### Mean nearest-neighbour distance, minimum direct gap and ionisation energy for a set of films that contain lead

The data set covers 6 films that contain lead. For each of them it gives the mean nearest-neighbour distance, minimum direct gap and ionisation energy, calculated with PBEsol using SIESTA.

```
crystal         crystal structure    film  mean nearest-neighbour distance (Å)  minimum direct gap (eV)  ionisation energy (eV)
GePb2C(11-20)                 R3m   4.1 Å                                 2.37                      0.6                     4.4
SnPbSe2(100)               P4/nmm   6.5 Å                                 2.75                      0.8                     4.4
Pb5Te2Se3(100)               C2/m  12.7 Å                                 2.94                      1.0                     4.9
Pb2SeS(11-20)                R-3m   4.3 Å                                 2.76                      1.9                     4.8
PbSO3(010)                 P2_1/m  10.6 Å                                 1.75                      3.0                     6.1
PbF2(001)                P4_12_12   6.0 Å                                 2.35                      4.2                     5.9
```

Across the table, a larger minimum direct gap is mostly found in crystals whose ionisation energy is higher. One exception is Pb5Te2Se3(100): its ionisation energy is higher than that of Pb2SeS(11-20) (4.9 eV against 4.8 eV), yet its minimum direct gap is smaller, at 1.0 eV against 1.9 eV. A mean ionisation energy of 4.7 eV is found for the 3 crystals that contain selenium, and one of 5.5 eV for all others.